# Crystals of space group Amm2 that contain sulfur: calculated minimum direct gaps

Calculations were carried out with GPAW 26.7.0 at the PW91 level for 7 crystals of space group Amm2 that contain sulfur. The minimum direct gaps obtained are listed below. The calculations were based on structures relaxed in advance with PBE. The column for the mean atomic mass is given by the formula and does not depend on the calculations.

| crystal | minimum direct gap (eV) | mean atomic mass (u) |
|---|---|---|
| Au4SeS | 0.24 | 149.8 |
| Cu4SeS | 0.41 | 60.9 |
| Ag4SeS | 0.73 | 90.4 |
| Na4SeS | 1.36 | 33.8 |
| Na2LiS3 | 1.61 | 24.8 |
| CsNa2S3 | 1.72 | 45.8 |
| Mg2Zn2SeS3 | 2.07 | 44.3 |

The largest minimum direct gap in the table is found for Mg2Zn2SeS3 (2.07 eV), and the smallest for Au4SeS (0.24 eV). Crystals with a higher mean atomic mass tend to have a smaller minimum direct gap. CsNa2S3 goes against this: its mean atomic mass is higher than that of Na4SeS (45.8 u against 33.8 u), yet its minimum direct gap is larger (1.72 eV against 1.36 eV). A mean minimum direct gap of 1.56 eV is obtained for the 3 crystals that contain sodium, compared with 0.86 eV for the rest.